This memo collects calculated volume per atom and density for 13 crystals of space group Pmmm. The calculations were run with PET-MAD-S 1.6 in UPET 0.3.1. The mean atomic mass is taken from the formula of each crystal and was not calculated.

```json
[
  {"crystal": "ScVH2", "volume per atom (Å³)": 10.3, "mean atomic mass (u)": 24, "density (g/cm³)": 3.95},
  {"crystal": "YAl3N4", "volume per atom (Å³)": 10.0, "mean atomic mass (u)": 28, "density (g/cm³)": 4.67},
  {"crystal": "Ti4CN3", "volume per atom (Å³)": 9.7, "mean atomic mass (u)": 31, "density (g/cm³)": 5.24},
  {"crystal": "Ti3VSi4", "volume per atom (Å³)": 14.0, "mean atomic mass (u)": 38, "density (g/cm³)": 4.54},
  {"crystal": "Ti3NbSi4", "volume per atom (Å³)": 14.8, "mean atomic mass (u)": 44, "density (g/cm³)": 4.89},
  {"crystal": "YGa2InN4", "volume per atom (Å³)": 11.7, "mean atomic mass (u)": 50, "density (g/cm³)": 7.07},
  {"crystal": "Ti3TaSi4", "volume per atom (Å³)": 14.8, "mean atomic mass (u)": 55, "density (g/cm³)": 6.14},
  {"crystal": "HfTiW2O8", "volume per atom (Å³)": 11.3, "mean atomic mass (u)": 60, "density (g/cm³)": 8.80},
  {"crystal": "ZnAlCuSb2", "volume per atom (Å³)": 21.1, "mean atomic mass (u)": 80, "density (g/cm³)": 6.29},
  {"crystal": "HfTaSi2", "volume per atom (Å³)": 16.5, "mean atomic mass (u)": 104, "density (g/cm³)": 10.44},
  {"crystal": "Ta3As5", "volume per atom (Å³)": 17.1, "mean atomic mass (u)": 115, "density (g/cm³)": 11.15},
  {"crystal": "Nb3AgPtW3", "volume per atom (Å³)": 16.7, "mean atomic mass (u)": 142, "density (g/cm³)": 14.10},
  {"crystal": "TaVW2", "volume per atom (Å³)": 15.8, "mean atomic mass (u)": 150, "density (g/cm³)": 15.71}
]
```

The volume per atom ranges from 9.7 Å³ for Ti4CN3 to 21.1 Å³ for ZnAlCuSb2. In most cases, a higher mean atomic mass goes together with a larger volume per atom.

One exception: TaVW2 has a higher mean atomic mass than ZnAlCuSb2 (150 u against 80 u), while the volume per atom of TaVW2 is smaller (15.8 Å³ against 21.1 Å³). Taking the 3 crystals that contain nitrogen as one group, their mean volume per atom is 10.5 Å³. The remaining crystals have a mean of 15.2 Å³.